### Table of mean nearest-neighbour distance and in-plane Young's modulus for sheets that contain tantalum

The table below lists the mean nearest-neighbour distance and in-plane Young's modulus of 6 sheets that contain tantalum, as calculated with SevenNet-l3i5 in SevenNet 0.13.0.

| crystal | mean nearest-neighbour distance (Å) | in-plane Young's modulus (N/m) |
|---|---|---|
| TaTe2 | 2.811 | 33.2 |
| TaSe2 | 2.615 | 55.6 |
| Ta3NbS8 | 2.481 | 74.5 |
| TaNb3S8 | 2.481 | 72.7 |
| TaNbS4 | 2.479 | 73.3 |
| TaSbC2 | 2.100 | 107.0 |

A lower in-plane Young's modulus was usually found in the crystals whose mean nearest-neighbour distance was larger. One exception was Ta3NbS8, whose mean nearest-neighbour distance of 2.481 Å was larger than the 2.479 Å of TaNbS4, while its in-plane Young's modulus, 74.5 N/m, was higher than that of TaNbS4, 73.3 N/m. The highest in-plane Young's modulus in the table was that of TaSbC2 (107.0 N/m), and the lowest was that of TaTe2 (33.2 N/m).